Covered here: 12 crystals of space group Pmc2_1 that contain germanium, each with its lattice parameter b, formation energy and lattice parameter c as calculated by PBE in SIESTA.

| crystal | b (Å) | formation energy (eV/atom) | c (Å) |
|---|---|---|---|
| IrRuGe2 | 6.634 | -0.21 | 5.9965 |
| Pt2SiGe | 6.140 | -0.51 | 5.7722 |
| PdIrGe2 | 6.330 | -0.37 | 5.6494 |
| NiPdGe2 | 6.138 | -0.33 | 5.6440 |
| PtIrGe2 | 6.274 | -0.38 | 5.6377 |
| NiPtGe2 | 6.090 | -0.34 | 5.6216 |
| NiIrSiGe | 6.055 | -0.36 | 5.5094 |
| NiPdSiGe | 6.118 | -0.39 | 5.4988 |
| NiPtSiGe | 6.039 | -0.40 | 5.4964 |
| CoAgSiGe | 6.547 | -0.03 | 5.3963 |
| CoNiSiGe | 5.929 | -0.35 | 5.3496 |
| Ni2SiGe | 5.771 | -0.35 | 5.3198 |

IrRuGe2 has the largest lattice parameter c in the table, at 5.9965 Å, and Ni2SiGe the smallest, at 5.3198 Å. Sorting by lattice parameter b shows a tendency: the larger the lattice parameter b, the larger the lattice parameter c, with some departures. CoAgSiGe and NiPdGe2 run against this tendency: CoAgSiGe has the larger lattice parameter b of the two (6.547 Å against 6.138 Å), yet its lattice parameter c is smaller (5.3963 Å against 5.6440 Å).